The values of maximum zone-centre phonon frequency without LO shift, density and electronic permittivity shown here for 16 crystals of space group R-3m were obtained from calculations with PBEsol, run in VASP.

```
crystal     max. phonon at Γ, no LO shift (cm⁻¹)  density (g/cm³)  electronic relative permittivity
K4BrCl3                                      188              2.3                              2.45
YTlSe2                                       197              6.7                              8.66
Na2BrCl                                      208              2.8                              2.76
SrMgTe2                                      218              5.0                              7.43
YAgS2                                        273              5.3                              8.35
KNaF2                                        282              2.7                              1.99
NaYbS2                                       283              5.1                              5.37
NaAgF2                                       318              5.3                              2.96
LuAgO2                                       620              8.5                              5.38
Sc3Zn2GaO8                                   638              4.8                              4.51
Na2HCl                                       656              1.9                              2.86
YSc2Al2N5                                    701              4.7                              9.02
Al3NO3                                       862              3.7                              3.64
Zr3Si3N8                                     876              5.1                              8.92
Sr3V2O8                                      891              4.5                              3.92
ZnCN2                                       2073              4.2                              4.97
```

Among these crystals, YSc2Al2N5 has the highest electronic permittivity, 9.02, and KNaF2 has the lowest, 1.99. On the whole, density and electronic permittivity rise together in this table: where the density is higher, the electronic permittivity is mostly higher too. A departure from this pattern is seen for NaAgF2 and YSc2Al2N5. Their densities are 5.3 g/cm³ and 4.7 g/cm³, so NaAgF2 has the higher density, but the electronic permittivities are 2.96 and 9.02, so the electronic permittivity of NaAgF2 is lower. The 3 crystals that contain yttrium have a mean electronic permittivity of 8.68, compared with 4.40 for the others.